Here is what I got for 15 films that contain silicon. The table lists their band gap and ionisation energy, all calculated with HSE06@PBE in GPAW. Before these calculations, the geometries had already been relaxed with PBE.

| crystal | crystal structure | film | band gap (eV) | ionisation energy (eV) |
|---|---|---|---|---|
| SnSiO4(110) | I4_1/amd | 7.0 Å | 3.329 | 9.2 |
| SiGe(11-20) | wurtzite | 7.9 Å, H-capped | 2.317 | 5.2 |
| Si2Sn(100) | I-4m2 | 4.1 Å, H-capped | 2.046 | 5.2 |
| Si2Ge3Sn(100) | Pmn2_1 | 6.2 Å, H-capped | 2.106 | 5.1 |
| Si3Pb2C5(100) | C2 | 11.2 Å | 1.388 | 4.4 |
| ZnSiO3(100) | C2/m | 17.8 Å | 3.106 | 7.7 |
| Si3Ge(11-20) | R3m | 3.9 Å, H-capped | 2.838 | 5.5 |
| ZrSiO4(110) | F-43m | 8.8 Å | 2.783 | 7.1 |
| SiC(10-10) | wurtzite | 8.0 Å, H-capped | 3.987 | 5.6 |
| Si2SO3(100) | – | 8 Å, S at the surface | 1.688 | 5.0 |
| SiGe2Sn(110) | I-42d | 8.3 Å, H-capped | 1.580 | 4.9 |
| SiO2(0001) | P3_121 | 5.5 Å | 5.224 | 9.7 |
| Mg2SiSnN4(100) | I-4 | 4.7 Å | 1.690 | 5.2 |
| MgSiN2(11-20) | P3m1 | 6.2 Å | 3.127 | 5.9 |
| Si3Ge2(100) | C2/m | 11.4 Å, H-capped | 1.721 | 5.0 |

Of all the entries, SiO2(0001) comes out with the highest ionisation energy (9.7 eV), while the lowest ionisation energy belongs to Si3Pb2C5(100) (4.4 eV). As a rough trend, the entries with a higher ionisation energy also have a larger band gap. It doesn't hold for every pair. For ZnSiO3(100) I get an ionisation energy of 7.7 eV and a band gap of 3.106 eV, for SiC(10-10) an ionisation energy of 5.6 eV and a band gap of 3.987 eV, so ZnSiO3(100) has the higher ionisation energy but its band gap is smaller. I also see this with Mg2SiSnN4(100) compared to Si2Ge3Sn(100). The ionisation energy of Mg2SiSnN4(100) is higher, 5.2 eV against 5.1 eV, while its band gap is smaller, 1.690 eV against 2.106 eV. The 5 crystals that contain oxygen have a mean ionisation energy of 7.7 eV, the others one of 5.2 eV.